Numerical results for crystals of space group I4mm: formation energy, volume per atom and Fermi velocity

The following table holds the formation energy, volume per atom and Fermi velocity of 7 crystals of space group I4mm. The values come from calculations in the unnamed plane-wave code with PBEsol. The column of mean atomic mass is derived from the formula alone.

| crystal | formation energy (eV/atom) | volume per atom (Å³) | mean Fermi velocity (×10⁵ m/s) | mean atomic mass (u) |
|---|---|---|---|---|
| AlNiPt | -0.639 | 12.8 | 5.2 | 93.58 |
| TaCrN2 | -0.605 | 10.9 | 3.2 | 65.24 |
| VCrN2 | -0.568 | 10.0 | 3.8 | 32.74 |
| AlCoAg | -0.097 | 13.4 | 4.2 | 64.59 |
| TiNbMo | -0.070 | 16.2 | 3.2 | 78.91 |
| FeCoNi | 0.007 | 10.7 | 2.7 | 57.82 |
| TiVCd | 0.097 | 16.3 | 2.5 | 70.41 |

In the table, the Fermi velocity of AlNiPt (5.2 ×10⁵ m/s) is the highest, and that of TiVCd (2.5 ×10⁵ m/s) the lowest. The Fermi velocity and the formation energy tend to move in opposite directions: where the Fermi velocity is higher, the formation energy is mostly lower. Compared with TaCrN2, AlCoAg has a higher Fermi velocity (4.2 ×10⁵ m/s against 3.2 ×10⁵ m/s) but a formation energy that is higher (-0.097 eV/atom against -0.605 eV/atom). This pair runs against the tendency.